## The substitution energy and distance to the site's neighbours of point defects in crystals that contain germanium from calculation

This table holds calculated substitution energy and distance to the site's neighbours for 18 point defects in crystals that contain germanium. The calculations used SevenNet-0 and were run in SevenNet.

| crystal | crystal structure | defect | substitution energy (eV) | mean distance to neighbours (Å) |
|---|---|---|---|---|
| Ge3N4 | I-43d | O-doped, cell of 28 atoms | -1.650 | 1.9487 |
| WGe2 | Immm | Ti-doped, +0.8% biaxial strain in the (100) plane, cell of 27 atoms | -1.130 | 2.7748 |
| CaBe2Ge2 | P4/nmm | Ni-doped, cell of 30 atoms | -0.981 | 2.3682 |
| GeS2 | I-42d | Si-doped, cell of 48 atoms | -0.959 | 2.1488 |
| MgCu2GeTe4 | I-42m | Cd-doped, cell of 32 atoms | -0.617 | 2.8336 |
| Ti2SiGe | Pmmm | Ga-doped, −1.2% biaxial strain in the (100) plane, cell of 32 atoms | -0.417 | 2.8121 |
| Mg2TiGeO6 | R3 | F-doped, cell of 40 atoms | -0.218 | 2.1842 |
| Sr2Ca2SiGe | Pmn2_1 | Sc-doped, cell of 24 atoms | -0.083 | 2.8622 |
| BaPdSiGe2 | I4mm | In-doped, cell of 25 atoms | 0.141 | 2.7995 |
| Mg8SiGe3 | Pm-3m | In-doped, cell of 24 atoms | 0.579 | 2.8255 |
| Ni2Ge | P6_3/mmc | In-doped, cell of 36 atoms | 0.631 | 2.6373 |
| Si3Ge2 | R-3m | In-doped, cell of 30 atoms | 0.658 | 2.5854 |
| Hf6Ni16Ge7 | Fm-3m | In-doped, cell of 29 atoms | 0.882 | 2.5108 |
| Si6Ge7Sn | R3 | Bi-doped, cell of 42 atoms | 1.118 | 2.7092 |
| SiGe5 | P3m1 | B-doped, cell of 36 atoms | 1.256 | 2.1615 |
| Si5GeN8 | R-3m | Sb-doped, cell of 56 atoms | 3.954 | 2.0203 |
| MgGe2O5 | Pc | P-doped, cell of 32 atoms | 4.596 | 2.3148 |
| GeO2 | Pbcn | N-doped, cell of 24 atoms | 4.625 | 1.9578 |

The substitution energy is highest for N-doped GeO2 (4.625 eV) and lowest for O-doped Ge3N4 (-1.650 eV). In this table, the distance to the site's neighbours and the substitution energy show no clear relation.

All defects here are neutral. Their energies refer to atoms exchanged with the pure elements.